This table holds calculated minimum optical phonon frequency, bulk modulus and maximum zone-centre phonon frequency without LO shift for 6 crystals that contain silicon. The calculations used PBE and were run in ABINIT. Mean atomic mass comes from the chemical formula, not from the calculations.

```
crystal    structure  min. optical phonon at Γ (cm⁻¹)  mean atomic mass (u)  bulk modulus (GPa)  max. phonon at Γ, no LO shift (cm⁻¹)
SiSn           P-6m2                             45.6                 73.40                55.8                                   425
SiGe           P-6m2                             70.4                 50.36                72.1                                   451
Mg4SiSnO8      F-43m                            160.6                 26.57               149.4                                   759
SiC            P-6m2                            172.6                 20.05               187.2                                   861
WMo2Si6         C222                            166.7                 60.47               208.6                                   409
SiC         wurtzite                            265.9                 20.05               213.2                                   824
```

For SiC (wurtzite) the minimum optical phonon frequency is 265.9 cm⁻¹, the highest value here. For SiSn it is 45.6 cm⁻¹, the lowest value. In most cases, the crystal with the higher minimum optical phonon frequency also has the higher bulk modulus. An exception: SiC (P-6m2) has a higher minimum optical phonon frequency than WMo2Si6 (172.6 cm⁻¹ against 166.7 cm⁻¹), yet its bulk modulus of 187.2 GPa is lower than the 208.6 GPa of WMo2Si6.